This log entry collects the maximum zone-centre phonon frequency without LO shift, bulk modulus and mean nearest-neighbour distance of 8 crystals of space group P3m1 that contain germanium, calculated at the MACE-MPA-0 level in MACE.

```
crystal,"max. phonon at Γ, no LO shift (cm⁻¹)",bulk modulus (GPa),mean nearest-neighbour distance (Å)
Ge3Sn2Pb3,197.7,32,2.73
Ge11Sn,267.9,69,2.49
SiGe7,342.6,76,2.45
SiGe,399.6,79,2.40
Si4GeC,652.4,85,2.15
V2GeSnC2,537.5,105,2.05
NbSi3Ge2C2,768.1,130,2.12
Ge2SnC3,868.0,137,1.90
```

At the top of the range sits Ge2SnC3, with a bulk modulus of 137 GPa. Ge3Sn2Pb3 is at the bottom with 32 GPa. There is a general tendency for a larger mean nearest-neighbour distance to come with a lower bulk modulus. Not every pair follows the tendency. The mean nearest-neighbour distance of NbSi3Ge2C2 is larger than that of V2GeSnC2 (2.12 Å versus 2.05 Å), while its bulk modulus of 130 GPa is higher than the 105 GPa of V2GeSnC2. Although Si4GeC and NbSi3Ge2C2 hardly differ in mean nearest-neighbour distance (2.15 Å versus 2.12 Å), their bulk modulus values, 85 GPa and 130 GPa, are clearly different.